Crystals of space group R-3m and their calculated density and volume per atom

For 15 crystals of space group R-3m, the density and volume per atom given here were obtained from rSCAN calculations carried out with GPAW.

```json
[
  {"crystal": "IrRu", "density (g/cm³)": 17.58, "volume per atom (Å³)": 13.8},
  {"crystal": "NiRu", "density (g/cm³)": 10.91, "volume per atom (Å³)": 12.2},
  {"crystal": "KInS2", "density (g/cm³)": 3.80, "volume per atom (Å³)": 23.8},
  {"crystal": "LiScF4", "density (g/cm³)": 3.22, "volume per atom (Å³)": 11.0},
  {"crystal": "RuMo", "density (g/cm³)": 11.24, "volume per atom (Å³)": 14.6},
  {"crystal": "GaAs", "density (g/cm³)": 5.16, "volume per atom (Å³)": 23.3},
  {"crystal": "NaSbSe2", "density (g/cm³)": 4.87, "volume per atom (Å³)": 25.8},
  {"crystal": "HfTaC2", "density (g/cm³)": 13.59, "volume per atom (Å³)": 11.7},
  {"crystal": "LaAlH6", "density (g/cm³)": 3.73, "volume per atom (Å³)": 9.6},
  {"crystal": "NaInSe2", "density (g/cm³)": 5.11, "volume per atom (Å³)": 24.0},
  {"crystal": "TiTaC2", "density (g/cm³)": 9.88, "volume per atom (Å³)": 10.6},
  {"crystal": "NaScF4", "density (g/cm³)": 3.33, "volume per atom (Å³)": 12.0},
  {"crystal": "Sb", "density (g/cm³)": 6.37, "volume per atom (Å³)": 31.8},
  {"crystal": "GaP", "density (g/cm³)": 4.05, "volume per atom (Å³)": 20.6},
  {"crystal": "KLuS2", "density (g/cm³)": 4.70, "volume per atom (Å³)": 24.6}
]
```

Across these entries, the density does not follow the volume per atom in any recognizable way. All densities here follow from the relation density = mean atomic mass / volume per atom, where a mass in u and a volume in Å³ give g/cm³ once the ratio is multiplied by 1.6605.